Calculated Poisson's ratio, elastic constant C33, transverse speed of sound and bulk modulus for crystals of space group R3m that contain antimony

The table below lists the Poisson's ratio, elastic constant C33, transverse speed of sound and bulk modulus of 8 crystals of space group R3m that contain antimony, as calculated with SevenNet-l3i5 in SevenNet.

\begin{tabular}{lrrrr}
\hline
crystal & Poisson's ratio & C33 (GPa) & transverse speed of sound (km/s) & bulk modulus (GPa) \\
\hline
AlCdSbSe & 0.34 & 73.57 & 1.8 & 43 \\
GaInSbP & 0.26 & 93.04 & 2.2 & 44 \\
AlGaIn2Sb4 & 0.32 & 58.68 & 1.7 & 35 \\
GaInSb2 & 0.30 & 51.98 & 1.7 & 32 \\
GaCdSbSe & 0.32 & 70.10 & 1.7 & 38 \\
InCdSbSe & 0.36 & 64.58 & 1.6 & 41 \\
Ga2In2Sb3P & 0.28 & 72.20 & 1.9 & 36 \\
B4SbAs5 & 0.36 & 129.50 & 2.3 & 91 \\
\hline
\end{tabular}

In general, a higher elastic constant C33 goes together with a higher transverse speed of sound. InCdSbSe and GaInSb2 form an exception: with elastic constant C33 values of 64.58 GPa and 51.98 GPa, the transverse speed of sound of InCdSbSe (1.6 km/s) is lower than that of GaInSb2 (1.7 km/s). Along AlCdSbSe 1.8 km/s, GaCdSbSe 1.7 km/s, InCdSbSe 1.6 km/s, where one element descends its group, the transverse speed of sound falls steadily. A mean transverse speed of sound of 1.7 km/s is found for the 3 crystals that contain selenium, compared with 2.0 km/s for the rest. The transverse speed of sound is highest for B4SbAs5, at 2.3 km/s, and lowest for InCdSbSe, at 1.6 km/s.